For this table we calculated the formation energy and net spin moment per atom of 10 crystals of space group C222, using PBEsol as implemented in GPAW.

| crystal | formation energy (eV/atom) | net moment per atom (μB) |
|---|---|---|
| Mn2TeSe | -0.099 | 0.000 |
| Fe2TeSe | 0.146 | 0.000 |
| Nb2Co2NiPtSi4 | -0.585 | 0.057 |
| Y2Fe3CoB4 | -0.520 | 0.076 |
| Zr2HfVS8 | -1.246 | 0.080 |
| ZrHfCo2Ni2Si4 | -0.832 | 0.103 |
| HfNbV2O8 | -2.696 | 0.250 |
| Ta2NbVO8 | -2.582 | 0.293 |
| Co2NiCu2Ru3 | 0.225 | 0.312 |
| Fe3CoB4 | -0.420 | 0.515 |

The formation energy spans from -2.696 eV/atom for HfNbV2O8 up to 0.225 eV/atom for Co2NiCu2Ru3. For these crystals, formation energy and net spin moment per atom vary largely independently of each other. The 3 crystals that contain vanadium have a mean formation energy of -2.175 eV/atom. The others average -0.298 eV/atom.